The table below lists the density and lattice parameter a of 13 crystals of space group Immm that contain copper, as calculated with PBEsol in GPAW.

<table>
<tr><th>crystal</th><th>density (g/cm³)</th><th>a (Å)</th></tr>
<tr><td>Co2NiCu2</td><td>9.33</td><td>2.48</td></tr>
<tr><td>Fe2NiCu2</td><td>8.82</td><td>2.48</td></tr>
<tr><td>NiCu2</td><td>9.33</td><td>2.49</td></tr>
<tr><td>NiCu2Rh2</td><td>10.62</td><td>2.64</td></tr>
<tr><td>NiCu2Ru2</td><td>10.63</td><td>2.65</td></tr>
<tr><td>Al3Cu2</td><td>4.98</td><td>2.74</td></tr>
<tr><td>Al2Cu</td><td>4.53</td><td>2.77</td></tr>
<tr><td>Al4Cu</td><td>3.77</td><td>2.77</td></tr>
<tr><td>InCuAu2Sn2</td><td>11.29</td><td>3.41</td></tr>
<tr><td>Cu5Br2Cl3</td><td>5.75</td><td>3.63</td></tr>
<tr><td>BaY2CuO5</td><td>6.29</td><td>3.66</td></tr>
<tr><td>NiCuAu2Sn2</td><td>12.03</td><td>3.92</td></tr>
<tr><td>NiCuAg2Sn2</td><td>9.17</td><td>3.95</td></tr>
</table>

A mean lattice parameter a of 3.76 Å is obtained for the 3 crystals that contain tin, against 2.83 Å for all others. The values of density do not follow those of lattice parameter a in any recognizable pattern here.